This page collects the densities of states near the Fermi level of 15 crystals that contain iridium, as calculated with PBE in FLEUR. The geometries used here come from an earlier relaxation with PBEsol. The mean atomic mass was worked out from the formula of each crystal, not from the calculations.

| crystal | DOS within 0.2 eV of the Fermi level (states/eV per atom) | mean atomic mass (u) |
|---|---|---|
| Al3Ir (Pmm2) | 0.241 | 68.29 |
| Ni3IrSi4 (R3) | 0.268 | 60.08 |
| CoNiIrSi6 (I4mm) | 0.284 | 53.15 |
| Al4NiAgIr2 (Cmmm) | 0.323 | 82.37 |
| Al3CuPtIr (Pmmm) | 0.343 | 88.63 |
| Al6PtIr2 (Pmmm) | 0.396 | 82.38 |
| Al3NiIrRu (P3m1) | 0.402 | 72.15 |
| Al4CoIr (Cmmm) | 0.420 | 59.85 |
| IrMo (Pmma) | 0.673 | 144.09 |
| CoIrGe (P6_3/mmc) | 0.691 | 107.93 |
| Ta4Fe2IrOs (R-3m) | 0.813 | 152.24 |
| NiIrGe (P4/nmm) | 0.889 | 107.85 |
| RhIr3 (I4/mmm) | 0.995 | 169.89 |
| Mn3Ir (P6_3/mmc) | 1.075 | 89.26 |
| Fe2NiIr (P2/m) | 1.208 | 90.65 |

Broadly speaking, crystals whose density of states near the Fermi level is higher mostly have a higher mean atomic mass too. One exception is Al4CoIr against Al4NiAgIr2: Al4CoIr has the higher density of states near the Fermi level (0.420 states/eV per atom against 0.323 states/eV per atom), yet its mean atomic mass is lower, at 59.85 u compared with 82.37 u. Mn3Ir and IrMo go against the tendency as well. With 1.075 states/eV per atom, Mn3Ir has the higher density of states near the Fermi level (the figure for IrMo is 0.673 states/eV per atom), but at 89.26 u its mean atomic mass is lower than that of IrMo, 144.09 u. In this set, Al3Ir has the lowest density of states near the Fermi level, at 0.241 states/eV per atom, and Fe2NiIr the highest density of states near the Fermi level, at 1.208 states/eV per atom.